For 9 crystals that contain gallium, the table reports density and effective electron mass. All entries come from r2SCAN calculations run in the unnamed plane-wave code.

```
crystal        structure  density (g/cm³)  electron mass (mₑ)
Sc3Al3GaB5N12       P31m            3.716                 1.3
YAlGaN3               Cm            4.922                 0.6
La2GaAg3O6          C2/m            6.390                 0.6
SrHfGa2O6           Imm2            7.451                 0.5
BaAlGaO4            P6_3            4.592                 0.4
ScGa2N3             Imm2            5.072                 0.3
ScGa3O6              R32            5.724                 0.3
Y2Ga9InN12            P1            5.917                 0.2
Al2Ga2GeSb2Te         C2            4.731                 0.2
```

Comparing density with effective electron mass across the entries reveals no clear pattern.